**Calculated maximum gap near the Fermi level and substitution energy of point defects in crystals that contain zinc**

Calculations were carried out with GPAW 26.7.0 at the PBE level for 6 point defects in crystals that contain zinc. The maximum gap near the Fermi level and substitution energy obtained are listed below.

```
crystal    crystal structure                                                                defect  max. gap near the Fermi level (eV)  substitution energy (eV)
ZnAl2Se4                 I-4                                            Cd-doped, cell of 35 atoms                               2.016                       2.0
ZnO                 wurtzite                                             F-doped, cell of 36 atoms                               0.657                      -0.1
ZnAl2O4               spinel                                            Co-doped, cell of 28 atoms                               1.454                       4.9
MgZnO2                  R-3m  In-doped, −1.6% biaxial strain in the (0001) plane, cell of 28 atoms                               1.913                       5.0
ZnCdSn2O6                 R3                                            In-doped, cell of 40 atoms                               0.901                       0.0
ZnSe             zinc blende                                            Li-doped, cell of 32 atoms                               1.335                       0.1
```

A larger maximum gap near the Fermi level is, in most cases, accompanied by a higher substitution energy. A departure from this tendency is seen for Cd-doped ZnAl2Se4 and Co-doped ZnAl2O4. Although the maximum gap near the Fermi level of Cd-doped ZnAl2Se4 (2.016 eV) is larger than that of Co-doped ZnAl2O4 (1.454 eV), its substitution energy is lower, at 2.0 eV against 4.9 eV. Among the crystals listed, the maximum gap near the Fermi level is largest for Cd-doped ZnAl2Se4, at 2.016 eV, and smallest for F-doped ZnO, at 0.657 eV.

Neutral defects are considered, with energies referred to exchange of atoms with the pure elements.